This table gives calculated values of the formation energy and mean nearest-neighbour distance for 12 crystals that contain titanium. All values come from MACE-MPA-0 calculations run in MACE.

```
crystal                structure  formation energy (eV/atom)  mean nearest-neighbour distance (Å)
Hf2TiVSi4                   Pmm2                      −0.409                                 2.59
ZrTi2TaSi8                  Pmm2                      −0.531                                 2.52
ZrHfTi2Si8                    Cm                      −0.585                                 2.53
Zr3Ti3V2C4N4                P2/m                      −1.179                                 2.17
Ti3V2N5                     Immm                      −1.503                                 2.07
Ti2N2O                    Cmc2_1                      −1.911                                 1.87
TiSnO3          cubic perovskite                      −2.337                                 2.14
TiGeO4                   P-42_1m                      −2.455                                 1.92
Sr3CaTi2Pb2O12               P-4                      −2.541                                 2.12
TiNbO4                        Pc                      −2.820                                 2.01
TiSiO4                      P2_1                      −3.044                                 1.66
ZrHf2TiO8                  P-42m                      −3.510                                 2.01
```

The mean nearest-neighbour distance ranges from 1.66 Å for TiSiO4 to 2.59 Å for Hf2TiVSi4. If you compare the mean nearest-neighbour distance and the formation energy column, you will see that a larger mean nearest-neighbour distance mostly goes with a higher formation energy. Not every pair fits. Take Sr3CaTi2Pb2O12 (mean nearest-neighbour distance 2.12 Å, formation energy −2.541 eV/atom) and Ti2N2O (mean nearest-neighbour distance 1.87 Å, formation energy −1.911 eV/atom): Sr3CaTi2Pb2O12 has the larger mean nearest-neighbour distance, yet its formation energy is lower.